For 19 crystals of two elements, the densities of states near the Fermi level were calculated with r2SCAN using Quantum ESPRESSO 7.5. The results are tabulated below. Geometry: relaxed with PBE prior to the calculations recorded here. The mean atomic mass was added from the formula and did not come from the calculations.

| crystal | structure | mean atomic mass (u) | DOS within 0.2 eV of the Fermi level (states/eV per atom) |
|---|---|---|---|
| FeSi | zinc blende | 42.0 | 0.93 |
| IrRu | WC type | 146.6 | 0.91 |
| ScRu | CsCl type | 73.0 | 0.86 |
| LaCu2 | P6/mmm | 88.7 | 0.58 |
| CuO | P4_2/mmc | 39.8 | 0.53 |
| WMo | CsCl type | 139.9 | 0.51 |
| MoH | P4_2/mmc | 48.5 | 0.51 |
| VSi | Amm2 | 39.5 | 0.51 |
| VH2 | fluorite | 17.7 | 0.46 |
| MnS2 | Pnnm | 39.7 | 0.36 |
| NiSi | P2_13 | 43.4 | 0.31 |
| ZnAl | Cm | 46.2 | 0.30 |
| AlCu | P4/mmm | 45.3 | 0.29 |
| AlCu | C2/m | 45.3 | 0.28 |
| NiSi | Pmmn | 43.4 | 0.28 |
| NbN | NiAs type | 53.5 | 0.18 |
| TaP | WC type | 106.0 | 0.15 |
| HfOs | CsCl type | 184.4 | 0.13 |
| LaB6 | Pm-3m | 29.1 | 0.12 |

The highest density of states near the Fermi level in the table was found for FeSi, at 0.93 states/eV per atom. The lowest density of states near the Fermi level was that of LaB6, at 0.12 states/eV per atom. Comparing the density of states near the Fermi level with the mean atomic mass gave no clear pattern for this set.